**Calculated values of density and mean nearest-neighbour distance for crystals that contain tantalum**

For 9 crystals that contain tantalum, the following table gives the density and mean nearest-neighbour distance. These values come from calculations with r2SCAN+SOC, carried out in the unnamed plane-wave code. Mean atomic mass is included for comparison, but it comes from the formula and not from the calculations.

```
crystal            density (g/cm³)  mean atomic mass (u)  mean nearest-neighbour distance (Å)
Ta3AgPtW3 (Pmmm)             17.48                   175                               2.7715
LuTaN2 (P6_3/mmc)            13.83                    96                               2.2481
Ta2CdMo (Heusler)            13.39                   143                               2.8422
Ta3MoSi2 (Fmm2)              12.31                   116                               2.5779
HfTaMo4 (Cmmm)               12.29                   124                               2.7431
Zr3Ta5N8 (Amm2)              12.10                    81                               2.2163
TaMoCN (Pmm2)                11.88                    76                               2.2059
TiTa2NbN4 (Pmm2)             11.01                    70                               2.2007
Ti3TaC4 (Pm-3m)               7.44                    47                               2.1824
```

Ta3AgPtW3 stands out with a density of 17.48 g/cm³, the highest in the table, while the density of Ti3TaC4, at 7.44 g/cm³, is the lowest. On the whole, the density and the mean atomic mass rise together: where the density is higher, the mean atomic mass is mostly higher too, with some exceptions. LuTaN2 and HfTaMo4 run against this tendency. LuTaN2 has the higher density (13.83 g/cm³ against 12.29 g/cm³), while its mean atomic mass of 96 u is lower than the 124 u of HfTaMo4. The heavier atoms of HfTaMo4 would on their own raise its density, yet HfTaMo4 is still less dense than LuTaN2. This follows entirely from the space its atoms occupy: the volume per atom is 16.736 Å³, while that of LuTaN2 is 11.526 Å³. As density equals the mean atomic mass divided by the volume per atom, the greater volume outweighs the greater mass.